**Calculated formation energy and maximum zone-centre phonon frequency without LO shift of crystals that contain bromine**

For 11 crystals that contain bromine, I calculated the formation energy and maximum zone-centre phonon frequency without LO shift with PET-OMAD-S in UPET. The results are in the table below. Unlike the other columns, the mean atomic mass is taken from the formula rather than from the calculations.

| crystal | structure | formation energy (eV/atom) | max. phonon at Γ, no LO shift (cm⁻¹) | mean atomic mass (u) |
|---|---|---|---|---|
| Zn4SbBr2N | I-4m2 | -0.018 | 650.40 | 70 |
| Cd4SbBr2N | I-4m2 | -0.010 | 551.95 | 93 |
| Ag2PbPBr | Cmmm | 0.086 | 309.06 | 107 |
| Zn2AsBr | R3m | -0.344 | 272.57 | 71 |
| Cs2ScCuBr6 | P4/mmm | -1.549 | 254.34 | 85 |
| K2PbPBr | Cmmm | -0.564 | 214.38 | 79 |
| Cu2AuBr3 | P3m1 | -0.150 | 201.41 | 94 |
| TlPbBr3 | R-3c | -0.934 | 152.29 | 130 |
| PbBr2 | rutile | -0.999 | 144.38 | 122 |
| TlPbBr3 | cubic perovskite | -0.848 | 113.01 | 130 |
| Tl2IBr | P4/mmm | -0.778 | 64.66 | 154 |

Crystals with a higher formation energy tend, on the whole, to have a higher maximum zone-centre phonon frequency without LO shift as well. This does not hold for Tl2IBr and Cs2ScCuBr6. The formation energy of Tl2IBr is higher, at -0.778 eV/atom against -1.549 eV/atom, but its maximum zone-centre phonon frequency without LO shift is lower, at 64.66 cm⁻¹ against 254.34 cm⁻¹. The tendency does not hold for Ag2PbPBr and Zn4SbBr2N either. Of these two, Ag2PbPBr has the higher formation energy (0.086 eV/atom versus -0.018 eV/atom), and yet its maximum zone-centre phonon frequency without LO shift of 309.06 cm⁻¹ is lower than that of Zn4SbBr2N, which is 650.40 cm⁻¹. The highest formation energy belongs to Ag2PbPBr (0.086 eV/atom), and the lowest formation energy to Cs2ScCuBr6 (-1.549 eV/atom).